**A table of mean nearest-neighbour distance and density of states near the Fermi level for films that contain ruthenium**

Using r2SCAN in VASP, we calculated the mean nearest-neighbour distance and density of states near the Fermi level of 10 films that contain ruthenium, and the results are listed below.

```
crystal        crystal structure    film  mean nearest-neighbour distance (Å)  DOS within 0.2 eV of the Fermi level (states/eV per atom)
PtRu(110)                 P4/mmm   5.7 Å                                2.661                                                        1.3
RhRu2(001)                  C2/m   6.1 Å                                2.600                                                        1.3
AgRu(11-20)                 R-3m   8.1 Å                                2.593                                                        1.2
IrRu(11-20)                 R-3m   8.1 Å                                2.579                                                        1.3
TaRu3(111)            Cu3Au type   4.5 Å                                2.557                                                        1.1
Al4CuRu(100)                I422   5.9 Å                                2.491                                                        0.6
Al3Ru2(101)               I4/mmm   6.0 Å                                2.489                                                        0.5
Al3Ni2Ru(100)               Cmmm   8.1 Å                                2.465                                                        0.5
Ru2P(111)           antifluorite   9.5 Å                                2.369                                                        1.3
NiRuSiGe(100)               P2_1  13.9 Å                                2.356                                                        0.4
```

There is a general tendency for the mean nearest-neighbour distance to be larger in crystals whose density of states near the Fermi level is higher. Exceptions exist. Take Ru2P(111): its density of states near the Fermi level, 1.3 states/eV per atom, is higher than that of TaRu3(111), 1.1 states/eV per atom. Yet its mean nearest-neighbour distance, 2.369 Å, is smaller than that of TaRu3(111), 2.557 Å. The 3 crystals that contain aluminium have a mean density of states near the Fermi level of 0.5 states/eV per atom. The rest average 1.1 states/eV per atom.